## Iridium-doped crystals: distance to the site's neighbours and substitution energy

For each of 15 iridium-doped crystals, the table gives distance to the site's neighbours and substitution energy. Values are results of PET-OMat-S calculations carried out with UPET.

```json
[
  {"crystal": "AlFeCo2", "crystal structure": "Heusler", "defect": "Ir-doped, cell of 32 atoms", "mean distance to neighbours (Å)": 2.532, "substitution energy (eV)": -0.225},
  {"crystal": "Al3NiPt", "crystal structure": "P3m1", "defect": "Ir-doped, cell of 30 atoms", "mean distance to neighbours (Å)": 2.628, "substitution energy (eV)": 0.382},
  {"crystal": "CoP3", "crystal structure": "Im-3", "defect": "Ir-doped, cell of 32 atoms", "mean distance to neighbours (Å)": 2.332, "substitution energy (eV)": -0.301},
  {"crystal": "CuAg", "crystal structure": "R-3m", "defect": "Ir-doped, cell of 32 atoms", "mean distance to neighbours (Å)": 2.764, "substitution energy (eV)": 0.593},
  {"crystal": "TaRuSb", "crystal structure": "half-Heusler", "defect": "Ir-doped, cell of 24 atoms", "mean distance to neighbours (Å)": 2.710, "substitution energy (eV)": -0.419},
  {"crystal": "AlP", "crystal structure": "zinc blende", "defect": "Ir-doped, cell of 54 atoms", "mean distance to neighbours (Å)": 2.323, "substitution energy (eV)": 2.558},
  {"crystal": "InGaZnO4", "crystal structure": "R3m", "defect": "Ir-doped, cell of 28 atoms", "mean distance to neighbours (Å)": 2.055, "substitution energy (eV)": 5.752},
  {"crystal": "PdPtSiGe", "crystal structure": "Pm", "defect": "Ir-doped, cell of 32 atoms", "mean distance to neighbours (Å)": 2.712, "substitution energy (eV)": 0.041},
  {"crystal": "PtAs2", "crystal structure": "Pa-3", "defect": "Ir-doped, cell of 24 atoms", "mean distance to neighbours (Å)": 2.495, "substitution energy (eV)": 0.211},
  {"crystal": "Li2GaRh", "crystal structure": "F-43m", "defect": "Ir-doped, cell of 32 atoms", "mean distance to neighbours (Å)": 2.596, "substitution energy (eV)": 0.174},
  {"crystal": "Li4RhH4", "crystal structure": "I4/m", "defect": "Ir-doped, cell of 36 atoms", "mean distance to neighbours (Å)": 1.706, "substitution energy (eV)": -0.041},
  {"crystal": "FeNi4Pd2Pt", "crystal structure": "P4mm", "defect": "Ir-doped, cell of 32 atoms", "mean distance to neighbours (Å)": 2.635, "substitution energy (eV)": 0.636},
  {"crystal": "LiNbO3", "crystal structure": "R3c", "defect": "Ir-doped, cell of 40 atoms", "mean distance to neighbours (Å)": 1.988, "substitution energy (eV)": 7.500},
  {"crystal": "Ru4Si3Ge", "crystal structure": "R3", "defect": "Ir-doped, cell of 32 atoms", "mean distance to neighbours (Å)": 2.746, "substitution energy (eV)": -0.029},
  {"crystal": "Co3Ru2Si5", "crystal structure": "P4/mmm", "defect": "Ir-doped, cell of 40 atoms", "mean distance to neighbours (Å)": 2.668, "substitution energy (eV)": 0.310}
]
```

Ir-doped LiNbO3 has the highest substitution energy in this set (7.500 eV). The lowest value is that of Ir-doped TaRuSb (-0.419 eV). No clear dependence of the distance to the site's neighbours on the substitution energy can be read from the table. All defects are treated as neutral, with energies for atoms exchanged with the pure elements.